### Mean nearest-neighbour distance and surface energy of films that contain silicon

Using SevenNet with SevenNet-0, the mean nearest-neighbour distance and surface energy were calculated for 7 films that contain silicon. The table below shows what came out.

| crystal | crystal structure | film | mean nearest-neighbour distance (Å) | surface energy (J/m²) |
|---|---|---|---|---|
| ZrSi(001) | Pnma | 7.9 Å | 2.581 | 2.13 |
| TiSi(110) | rock salt | 3.6 Å | 2.547 | 1.63 |
| W2MoSi6(100) | Fmmm | 9.1 Å | 2.546 | 1.26 |
| LaIrSi3(100) | I4mm | 6.4 Å | 2.536 | 1.06 |
| CoNiSi2(001) | P2_1 | 4.4 Å | 2.291 | 1.04 |
| TiNiSiGe(100) | Pmn2_1 | 3.8 Å | 2.456 | 0.92 |
| TiSiO4(100) | Cmmm | 9.4 Å | 1.793 | 0.72 |

Among these crystals, the surface energy is highest for ZrSi(001), where it reaches 2.13 J/m². It is lowest for TiSiO4(100), at 0.72 J/m². In this table, a larger mean nearest-neighbour distance mostly comes with a higher surface energy. We should read this as a tendency, since not every pair of crystals follows it. One exception is given by TiNiSiGe(100) and CoNiSi2(001), with values of mean nearest-neighbour distance of 2.456 Å and 2.291 Å and values of surface energy of 0.92 J/m² and 1.04 J/m². Here the crystal with the larger mean nearest-neighbour distance, TiNiSiGe(100), has the lower surface energy. TiSi(110) and LaIrSi3(100) have nearly the same mean nearest-neighbour distance, 2.547 Å and 2.536 Å, but their surface energy differs clearly: 1.63 J/m² against 1.06 J/m².